For 14 crystals that contain selenium, the table gives the volume per atom and density as calculated with LDA. The calculations were run in CP2K 2026.2. Unlike the other columns, the mean atomic mass was not calculated but taken from the formula.

| crystal | structure | volume per atom (Å³) | density (g/cm³) | mean atomic mass (u) |
|---|---|---|---|---|
| Pb2SeS | R3m | 25.751 | 8.47 | 131.36 |
| Tl5CuSe8 | P-42m | 27.587 | 7.38 | 122.66 |
| BiSb3Te3Se3 | Cm | 28.840 | 6.87 | 119.40 |
| Mo2Te3Se | P3m1 | 23.413 | 7.73 | 108.95 |
| LaSe | rock salt | 26.921 | 6.72 | 108.94 |
| ZnHgSe2 | R3m | 24.844 | 7.08 | 105.98 |
| ZnIn3Se3S | Pm-3m | 21.747 | 6.48 | 84.85 |
| ZrSnTeSeS2 | P3m1 | 24.051 | 5.53 | 80.10 |
| Ge3SnSe3S | Pmm2 | 21.958 | 5.72 | 75.70 |
| Mg6Te5Se | Cmmm | 24.967 | 4.78 | 71.90 |
| Sn2SeS3 | P3m1 | 22.371 | 5.10 | 68.76 |
| MgZnSe2 | Imma | 19.078 | 5.39 | 61.91 |
| InFeH2Se4 | Pm | 18.843 | 5.38 | 61.07 |
| NaTiSeS | Pmm2 | 24.798 | 3.04 | 45.47 |

- Of all the crystals here, BiSb3Te3Se3 has the largest volume per atom (28.840 Å³), while InFeH2Se4 has the smallest (18.843 Å³).
- On the whole, the volume per atom tends to be larger where the mean atomic mass is higher.
- This does not hold for ZnIn3Se3S and NaTiSeS. Although ZnIn3Se3S has a higher mean atomic mass, 84.85 u against 45.47 u, its volume per atom of 21.747 Å³ is smaller than the 24.798 Å³ of NaTiSeS.
- If you separate the 3 crystals that contain zinc from the others, the mean volume per atom comes to 21.890 Å³ for them and 24.500 Å³ for the rest.